Effective electron mass, effective hole mass and minimum direct gap for a set of crystals that contain oxygen

The table below lists the effective electron mass, effective hole mass and minimum direct gap of 6 crystals that contain oxygen, as calculated with mBJ in VASP. The geometries were taken from an earlier relaxation carried out with rev-vdW-DF2. It should be kept in mind that the mean atomic mass depends only on the formula and is not a computed result.

| crystal | electron mass (mₑ) | mean atomic mass (u) | hole mass (mₑ) | minimum direct gap (eV) |
|---|---|---|---|---|
| GeSn3O4 (C2/m) | 0.32 | 61.6 | 1.771 | 1.18 |
| ZnSnO2 (P4/nmm) | 0.37 | 54.0 | 0.964 | 1.46 |
| SrSnO2 (P4mm) | 0.60 | 59.6 | 0.709 | 1.64 |
| CdSnO2 (P4mm) | 0.46 | 65.8 | 0.885 | 1.72 |
| MgCdO2 (P4/nmm) | 0.37 | 42.2 | 0.886 | 3.02 |
| ZnGeO2 (Cmc2_1) | 0.40 | 42.5 | 0.876 | 3.23 |

The effective electron mass and the effective hole mass are seen to move in opposite directions in most cases, so that crystals with a larger effective electron mass tend to show a smaller effective hole mass. If CdSnO2 is compared with ZnGeO2, the tendency is seen to be reversed. The effective electron mass of CdSnO2 (0.46 mₑ) is larger than that of ZnGeO2 (0.40 mₑ), whereas its effective hole mass (0.885 mₑ) is larger than that of ZnGeO2 (0.876 mₑ). The largest effective electron mass in the table is found for SrSnO2, at 0.60 mₑ, and the smallest effective electron mass for GeSn3O4, at 0.32 mₑ.